### Calculated mean nearest-neighbour distance and density of crystals that contain copper

We report the mean nearest-neighbour distance and density of 19 crystals that contain copper. The values were obtained from r2SCAN calculations in VASP. Unlike the other columns, the mean atomic mass was not calculated but taken from the formula.

| crystal | mean nearest-neighbour distance (Å) | density (g/cm³) | mean atomic mass (u) |
|---|---|---|---|
| CuAg (CsCl type) | 2.655 | 9.88 | 86 |
| RbTiCuN2 (P-4m2) | 2.203 | 4.46 | 45 |
| Cs3CuO (P6_3/mmc) | 3.057 | 4.01 | 96 |
| ZnCu2GeSe4 (I-42m) | 2.406 | 5.54 | 73 |
| Ba2Cu2CS (P-6m2) | 2.525 | 5.95 | 74 |
| Ti2CuS4 (spinel) | 2.301 | 3.84 | 41 |
| ZnCu2GeTe4 (Aem2) | 2.578 | 5.91 | 97 |
| MgCu3O4 (P3m1) | 1.936 | 5.09 | 35 |
| Cu3Ag3Pt (Cmcm) | 2.634 | 11.57 | 101 |
| YCu5 (P6/mmm) | 2.548 | 7.71 | 68 |
| Al4NiCuPt2 (Cmmm) | 2.552 | 9.63 | 78 |
| CaCuP (P-62m) | 2.661 | 4.27 | 45 |
| Cu3Ag (Pmmn) | 2.559 | 9.54 | 75 |
| Cu2GeS3 (Cc) | 2.246 | 4.48 | 49 |
| In3Ni6CuAg2 (P-6m2) | 2.534 | 8.57 | 81 |
| BaCuSb (P6_3/mmc) | 2.962 | 6.10 | 108 |
| Ca3Cu8 (Im-3m) | 2.601 | 5.66 | 57 |
| Ba2LaCu3O7 (Pmmm) | 2.105 | 6.64 | 55 |
| Al4CuRu (R-3m) | 2.500 | 4.64 | 45 |

A higher mean atomic mass generally goes with a larger mean nearest-neighbour distance, although not in every case. The tendency does not hold for In3Ni6CuAg2 and CaCuP. Although In3Ni6CuAg2 has a higher mean atomic mass, 81 u compared with 45 u, its mean nearest-neighbour distance of 2.534 Å is smaller than the 2.661 Å of CaCuP. Of all crystals listed, Cs3CuO has the largest mean nearest-neighbour distance (3.057 Å), while MgCu3O4 has the smallest mean nearest-neighbour distance (1.936 Å).